In this example we computed the work function and net spin moment per atom of 6 films with (11-20) faces. Every calculation used PBE and was run in Quantum ESPRESSO.

| crystal | crystal structure | film | work function (eV) | net moment per atom (μB) |
|---|---|---|---|---|
| FeNi(11-20) | WC type | 7.6 Å | 4.20 | 1.7 |
| Ni(11-20) | hcp | 5.0 Å | 4.44 | 0.7 |
| FePd(11-20) | R-3m | 8.2 Å | 4.45 | 1.7 |
| CrSb(11-20) | NiAs type | 6.0 Å | 4.47 | 1.5 |
| Al3Co3Ni2Pt2(11-20) | – | 8 Å, Co at the surface | 4.62 | 0.6 |
| NiPd(11-20) | WC type | 8.1 Å | 4.68 | 0.6 |

The largest work function in the table belonged to NiPd(11-20), with 4.68 eV, and the smallest to FeNi(11-20), with 4.20 eV. The net spin moment per atom and the work function tended to move in opposite directions. Crystals whose net spin moment per atom was larger mostly had a work function that was smaller. The trend breaks for FePd(11-20) and Ni(11-20). Although the net spin moment per atom of FePd(11-20) is larger (1.7 μB, compared with 0.7 μB for Ni(11-20)), the work function of FePd(11-20) is larger (4.45 eV, compared with 4.44 eV).